### Comparing point defects in crystals that contain boron by defect formation energy, maximum shift of a host atom and outward shift of the neighbours

Using MACE-MPA-0 in MACE 0.3.16, we calculated the defect formation energy, maximum shift of a host atom and outward shift of the neighbours of 13 point defects in crystals that contain boron, and the results are collected in the table below.

| crystal | crystal structure | defect | defect formation energy (eV) | max. shift of a host atom (Å) | mean outward shift of neighbours (Å) |
|---|---|---|---|---|---|
| GaBP2 | P3m1 | Ga vacancy (site 2 of 2), cell of 31 atoms | 0.99 | 0.43 | -0.34 |
| BPO4 | I-4 | O vacancy, cell of 29 atoms | 4.88 | 0.55 | -0.24 |
| AlBPN | P3m1 | B-on-P antisite, −1% biaxial strain in the (0001) plane, cell of 36 atoms | 1.60 | 0.16 | -0.14 |
| GaBSbAs | R3m | As-on-Sb antisite, cell of 28 atoms | 0.03 | 0.13 | -0.09 |
| B2AsP | P-4m2 | B vacancy, cell of 31 atoms | 1.96 | 0.17 | -0.08 |
| YB6 | Pm-3m | B vacancy, cell of 27 atoms | 1.90 | 0.10 | -0.05 |
| Nb6BC3 | Amm2 | B-on-C antisite (next to 1 C and 8 Nb), cell of 30 atoms | -0.43 | 0.49 | -0.03 |
| TiNbB4 | P6/mmm | Nb vacancy, cell of 23 atoms | 3.99 | 0.04 | -0.03 |
| Fe2B | I4/mcm | B-on-Fe antisite, cell of 24 atoms | 2.54 | 0.18 | -0.02 |
| Ni20Sn3B6 | Fm-3m | Ni vacancy (14-fold site), cell of 28 atoms | 0.95 | 0.14 | 0.06 |
| VReB4 | P-6m2 | B vacancy (site 1 of 2), cell of 23 atoms | 2.12 | 0.12 | 0.11 |
| NbBO4 | I4_1/amd | Nb vacancy, cell of 35 atoms | 15.16 | 0.14 | 0.11 |
| Na3BN2 | P2_1/c | Na vacancy (4-fold site), cell of 23 atoms | 0.93 | 0.44 | 0.14 |

In this table, the defect formation energy does not rise or fall in any consistent way with the maximum shift of a host atom. For defect formation energy, the Nb vacancy in NbBO4 sits at the upper end of the table with 15.16 eV and the B-on-C antisite in Nb6BC3 at the lower end with -0.43 eV. Among the 3 crystals that contain niobium, the mean defect formation energy comes to 6.24 eV, whereas the other crystals average 1.79 eV.

All defects considered are neutral. Their energies are given for atoms swapped with the pure elements.